Point defects in crystals that contain oxygen and their outward shift of the neighbours and gap between filled and empty levels

Table entries give the outward shift of the neighbours and gap between filled and empty levels for 8 point defects in crystals that contain oxygen. These values come from PBE calculations carried out in VASP 6.6.1.

\begin{tabular}{lrrrr}
\hline
crystal & crystal structure & defect & mean outward shift of neighbours (Å) & gap between filled and empty levels (eV) \\
\hline
LaYAlGaO6 & R3 & Ga-on-La antisite, cell of 40 atoms & -0.39 & 3.19 \\
TaAsO5 & Pnma & As-on-Ta antisite, cell of 28 atoms & -0.09 & 1.59 \\
SnO2 & Cmmm & O vacancy (site 1 of 2), −2.4\% biaxial strain in the (110) plane, cell of 23 atoms & -0.11 & 1.37 \\
ZrHf2TiO8 & I-42m & O vacancy (4-fold site), cell of 23 atoms & -0.13 & 0.51 \\
HfO2 & I4\_1/amd & Hf vacancy, cell of 29 atoms & 0.21 & 0.33 \\
LuTaO4 & C2/c & Ta vacancy, cell of 23 atoms & 0.21 & 0.05 \\
GeSn3O8 & Pmm2 & Sn vacancy (site 6 of 6), cell of 23 atoms & 0.07 & 0.00 \\
Mg3ZnO4 & Cmmm & Mg vacancy (site 2 of 2), cell of 31 atoms & 0.15 & 0.00 \\
\hline
\end{tabular}

In general, the gap between filled and empty levels falls as the outward shift of the neighbours rises, though not in every case. The tendency does not hold for the Hf vacancy in HfO2 and the Sn vacancy in GeSn3O8. Of the two, the Hf vacancy in HfO2 has the larger outward shift of the neighbours, at 0.21 Å compared with 0.07 Å. Its gap between filled and empty levels, however, is larger: 0.33 eV compared with 0.00 eV.